This table holds calculated lattice parameter c, minimum direct gap and lattice parameter b for 9 crystals of space group Imm2. The method was SCAN+rVV10, and the program VASP.

```
crystal	c (Å)	minimum direct gap (eV)	b (Å)
Cd2HgSeS2	5.94	0.542	12.587
Al2GaAs3	5.66	1.849	12.006
Al2GaN3	4.40	3.806	9.339
Al2GaSb3	6.14	1.148	13.033
ZnCd2Te3	6.38	1.105	13.479
Cd2HgTe3	6.48	0.313	13.780
ZnCd2SeS2	5.82	1.499	12.169
MgCd2SeS2	5.86	2.013	12.404
Al2GaP3	5.45	2.155	11.574
```

Of all entries, Cd2HgTe3 has the largest lattice parameter c (6.48 Å) and Al2GaN3 the smallest (4.40 Å). Ranking the entries by lattice parameter c and by lattice parameter b gives the same sequence in both cases. The 5 crystals that contain cadmium have a mean lattice parameter c of 6.10 Å. The others have a mean of 5.41 Å.